The table below gives calculated transverse speeds of sound for 10 crystals of two elements, obtained with SG4 as implemented in VASP 6.6.1. Please note that the mean atomic mass is fixed by the formula alone and is not one of the calculated quantities.

\begin{tabular}{lrr}
\hline
crystal & mean atomic mass (u) & transverse speed of sound (km/s) \\
\hline
InSb (zinc blende) & 118 & 1.876 \\
InAs (zinc blende) & 95 & 2.139 \\
W3Mo (Fm-3m) & 162 & 2.974 \\
WMo (CsCl type) & 140 & 3.115 \\
WMo3 (Fm-3m) & 118 & 3.258 \\
SnO2 (Pbca) & 50 & 3.304 \\
SnO2 (rutile) & 50 & 3.577 \\
ReO3 (ReO3 type) & 59 & 4.249 \\
Mg2C (antifluorite) & 20 & 5.753 \\
Be2C (antifluorite) & 10 & 9.780 \\
\hline
\end{tabular}

At 9.780 km/s, the transverse speed of sound of Be2C is the highest in the table, whereas that of InSb, at 1.876 km/s, is the lowest. In most cases, the entries with a higher mean atomic mass are those with a lower transverse speed of sound. One counter-example is W3Mo, whose mean atomic mass of 162 u is higher than the 118 u of InSb. Even so, its transverse speed of sound is higher, at 2.974 km/s compared with 1.876 km/s.